Elastic constant C11, elastic constant C33, elastic constant C12 and maximum zone-centre phonon frequency without LO shift for crystals of space group P3m1

Calculated values of elastic constant C11, elastic constant C33, elastic constant C12 and maximum zone-centre phonon frequency without LO shift are given below for 12 crystals of space group P3m1. All calculations used MACE-MPA-0 and were run in MACE. Calculations of this kind do not show whether all of these crystals can be made, and some exist only on paper.

| crystal | C11 (GPa) | C33 (GPa) | C12 (GPa) | max. phonon at Γ, no LO shift (cm⁻¹) |
|---|---|---|---|---|
| Zn5CdSe3S3 | 98.6 | 112 | 39.7 | 308 |
| MgCu5O6 | 163.7 | 157 | 134.5 | 540 |
| LiSbS2 | 39.8 | 40 | 45.2 | 326 |
| TaV2CN2 | 458.9 | 520 | 215.7 | 485 |
| Al2GaCu2 | 147.4 | 187 | 85.5 | 306 |
| FeCoNi | 278.2 | 310 | 114.2 | 222 |
| Zn2HgSeS2 | 81.9 | 111 | 33.5 | 296 |
| AlGa3PN3 | 199.0 | 244 | 69.5 | 634 |
| InAgSO | 71.8 | 101 | 44.1 | 324 |
| Zn2SeO | 88.7 | 131 | 71.0 | 489 |
| Ta2Si3C5 | 318.1 | 363 | 122.7 | 782 |
| CaTiSO2 | 137.4 | 196 | 100.5 | 574 |

At the top of the range for elastic constant C11 is TaV2CN2, with 458.9 GPa. At the bottom is LiSbS2, with 39.8 GPa. Crystals whose elastic constant C33 is higher mostly show a higher elastic constant C11 as well.

This does not hold for every pair. CaTiSO2 has the higher elastic constant C33 (196 GPa against 157 GPa for MgCu5O6), yet its elastic constant C11 is lower: 137.4 GPa against 163.7 GPa. Splitting the table, the 5 crystals that contain sulfur give a mean elastic constant C11 of 85.9 GPa and the others 236.3 GPa.